## Calculated density and volume per atom of crystals that contain rubidium

Calculated values (PBEsol, VASP) of the density and volume per atom are tabulated for 15 crystals that contain rubidium. Unlike the other columns, the mean atomic mass is fixed by the formula.

| crystal | structure | density (g/cm³) | volume per atom (Å³) | mean atomic mass (u) |
|---|---|---|---|---|
| RbBH4 | C222 | 2.18 | 12.74 | 17 |
| RbK2F3 | P-3m1 | 3.09 | 19.79 | 37 |
| Rb2LiInF6 | Fm-3m | 4.60 | 14.67 | 41 |
| RbK2Cl3 | P-3m1 | 2.33 | 32.04 | 45 |
| Rb2InBiF6 | Fm-3m | 4.64 | 21.78 | 61 |
| Rb2InBiF6 | I4/m | 4.82 | 20.96 | 61 |
| RbTi | CsCl type | 3.43 | 32.31 | 67 |
| RbZn | Fd-3m | 3.70 | 33.85 | 75 |
| RbZnBr3 | R-3 | 4.08 | 31.75 | 78 |
| RbBr | rock salt | 3.41 | 40.25 | 83 |
| RbBr | I4/mmm | 3.41 | 40.27 | 83 |
| RbBr | Amm2 | 3.91 | 35.12 | 83 |
| Cs2RbAlBr6 | Fm-3m | 3.90 | 36.53 | 86 |
| Rb2AuAs6 | Fm-3m | 6.28 | 24.03 | 91 |
| Rb3Tl | Fm-3m | 3.59 | 53.24 | 115 |

The largest volume per atom in the table is found for Rb3Tl (53.24 Å³), the smallest for RbBH4 (12.74 Å³). The mean atomic mass and the volume per atom tend to increase together. Against the tendency, the volume per atom of Rb2AuAs6 is smaller than that of RbZn (24.03 Å³ against 33.85 Å³), although Rb2AuAs6 has the higher mean atomic mass (91 u against 75 u). An exception is also observed between RbZnBr3 and RbTi. With mean atomic mass values of 78 u and 67 u, the higher mean atomic mass belongs to RbZnBr3. However, the volume per atom of RbZnBr3 (31.75 Å³) is smaller than that of RbTi (32.31 Å³). Mean volume per atom: 19.30 Å³ for the 4 crystals that contain fluorine, 33.83 Å³ for all others.

It is not shown by these calculations that all of the crystals can be made. Some exist only on paper.